Calculated volumes per atom of crystals of space group Imm2

The following table gives volumes per atom for 11 crystals of space group Imm2. The values were obtained from PBEsol calculations performed with GPAW 26.7.0. The mean atomic mass column follows from the formulas and is not an outcome of the calculations.

\begin{tabular}{lrr}
\hline
crystal & volume per atom (Å³) & mean atomic mass (u) \\
\hline
LiCuB2C2 & 8.11 & 19.35 \\
HfTi2SnO8 & 11.39 & 43.41 \\
AlCuAg & 14.19 & 66.13 \\
ScTaNb2Mn2 & 15.88 & 86.93 \\
Ta3As2P & 16.55 & 120.61 \\
Ge4Sn & 25.10 & 81.85 \\
AlIn2As3 & 26.18 & 80.23 \\
Cd2PbS3 & 27.53 & 88.03 \\
Ga2InSb2As & 28.35 & 95.45 \\
Cd2PbSe3 & 31.22 & 111.49 \\
Cd2PbTe3 & 37.67 & 135.80 \\
\hline
\end{tabular}

In general, the mean atomic mass is higher where the volume per atom is larger, although the trend is not strict. Cd2PbS3 and Ta3As2P run against this tendency. The volume per atom of Cd2PbS3 is larger (27.53 Å³ against 16.55 Å³), yet its mean atomic mass is lower (88.03 u against 120.61 u). The volume per atom increases monotonically along the series Cd2PbS3 27.53 Å³, Cd2PbSe3 31.22 Å³, Cd2PbTe3 37.67 Å³, in which only one element changes down its group.

Not all of the crystals considered here are necessarily obtainable, as calculations of this kind cannot show this. Some exist only as computed structures.